### A table of surface energy, work function, mean nearest-neighbour distance and band gap for films that contain magnesium

Consider the 12 films that contain magnesium in the table below, whose surface energy, work function, mean nearest-neighbour distance and band gap have been obtained from PBEsol calculations run in the unnamed plane-wave code.

```json
[
  {"crystal": "Ba2MgAs2(100)", "crystal structure": "Cmc2_1", "film": "6.8 Å", "surface energy (J/m²)": 0.9, "work function (eV)": 3.2, "mean nearest-neighbour distance (Å)": 2.83, "band gap (eV)": 0.00},
  {"crystal": "YMgAg(10-10)", "crystal structure": "P-62m", "film": "13.1 Å", "surface energy (J/m²)": 1.3, "work function (eV)": 3.3, "mean nearest-neighbour distance (Å)": 2.87, "band gap (eV)": 0.00},
  {"crystal": "MgNi2P(100)", "crystal structure": "Pnma", "film": "16.0 Å", "surface energy (J/m²)": 1.6, "work function (eV)": 3.5, "mean nearest-neighbour distance (Å)": 2.31, "band gap (eV)": 0.00},
  {"crystal": "MgSc(110)", "crystal structure": "CsCl type", "film": "12.6 Å", "surface energy (J/m²)": 1.2, "work function (eV)": 3.8, "mean nearest-neighbour distance (Å)": 3.05, "band gap (eV)": 0.00},
  {"crystal": "Mg2Ge(311)", "crystal structure": "antifluorite", "film": "13.4 Å", "surface energy (J/m²)": 1.2, "work function (eV)": 3.9, "mean nearest-neighbour distance (Å)": 2.66, "band gap (eV)": 0.00},
  {"crystal": "CaMgSi2Ge2(11-20)", "crystal structure": "R3m", "film": "3.8 Å", "surface energy (J/m²)": 0.8, "work function (eV)": 4.0, "mean nearest-neighbour distance (Å)": 2.53, "band gap (eV)": 0.00},
  {"crystal": "MgMnGe(100)", "crystal structure": "P4/nmm", "film": "5.7 Å", "surface energy (J/m²)": 1.5, "work function (eV)": 4.1, "mean nearest-neighbour distance (Å)": 2.52, "band gap (eV)": 0.00},
  {"crystal": "Mg2TaPt3(101)", "crystal structure": "P4/mmm", "film": "11.1 Å", "surface energy (J/m²)": 2.0, "work function (eV)": 4.3, "mean nearest-neighbour distance (Å)": 2.69, "band gap (eV)": 0.00},
  {"crystal": "Mg2Si(311)", "crystal structure": "antifluorite", "film": "5.7 Å", "surface energy (J/m²)": 1.3, "work function (eV)": 4.3, "mean nearest-neighbour distance (Å)": 2.54, "band gap (eV)": 0.00},
  {"crystal": "MgNi2Sn(110)", "crystal structure": "Heusler", "film": "6.5 Å", "surface energy (J/m²)": 1.2, "work function (eV)": 4.3, "mean nearest-neighbour distance (Å)": 2.55, "band gap (eV)": 0.00},
  {"crystal": "MgCu4P2(001)", "crystal structure": "P4_2/mnm", "film": "9.3 Å", "surface energy (J/m²)": 1.1, "work function (eV)": 4.8, "mean nearest-neighbour distance (Å)": 2.31, "band gap (eV)": 0.00},
  {"crystal": "MgSnAs2(11-20)", "crystal structure": "R3m", "film": "6.4 Å", "surface energy (J/m²)": 0.6, "work function (eV)": 5.0, "mean nearest-neighbour distance (Å)": 2.55, "band gap (eV)": 0.00}
]
```

The surface energy ranges from 0.6 J/m² for MgSnAs2(11-20) up to 2.0 J/m² for Mg2TaPt3(101). In this set of crystals, knowing the surface energy tells us little about the work function.